### Debye temperature, Drude plasma energy and longitudinal speed of sound for a set of crystals that contain gallium

Unnamed-code calculations with r2SCAN gave the Debye temperature, Drude plasma energy and longitudinal speed of sound of the 16 crystals that contain gallium in the table.

```
crystal      structure  elastic Debye temperature (K)  Drude plasma energy (eV)  longitudinal speed of sound (km/s)
LiGa2         fluorite                            157                     9.518                                3.26
Ga2Au     antifluorite                            173                     7.725                                3.34
Ga2Pt     antifluorite                            193                     8.477                                3.93
GaCuAg            P3m1                            230                     8.640                                3.96
AlGaAu    half-Heusler                            237                     8.040                                4.11
AlGaAu            R-3m                            246                     7.983                                4.14
LaGa3Rh           I4mm                            255                     4.956                                4.23
GaAgPtRu         F-43m                            260                     5.201                                4.45
Ta3GaRu2        P4/mmm                            313                     4.168                                4.71
TiGa2Ag          I-4m2                            320                     4.990                                4.74
GaNiCu            P3m1                            332                     5.965                                4.89
TaGa3           I4/mmm                            391                     2.462                                5.03
GaCo         CsCl type                            442                     4.068                                5.81
TiGa            P4/mmm                            470                     5.037                                6.07
AlGaRu2        Heusler                            488                     7.269                                6.36
AlGaCo2        Heusler                            549                     3.970                                6.65
```

The highest Drude plasma energy belongs to LiGa2, at 9.518 eV, and the lowest Drude plasma energy to TaGa3, at 2.462 eV. A higher Drude plasma energy generally goes with a lower Debye temperature here, though not in every case. Not every pair fits. Although the Drude plasma energy of AlGaRu2 is higher than that of Ta3GaRu2 (7.269 eV, 4.168 eV), its Debye temperature, 488 K, is higher than the 313 K of Ta3GaRu2. LaGa3Rh and TiGa have nearly the same Drude plasma energy (4.956 eV and 5.037 eV) but clearly different Debye temperatures (255 K and 470 K).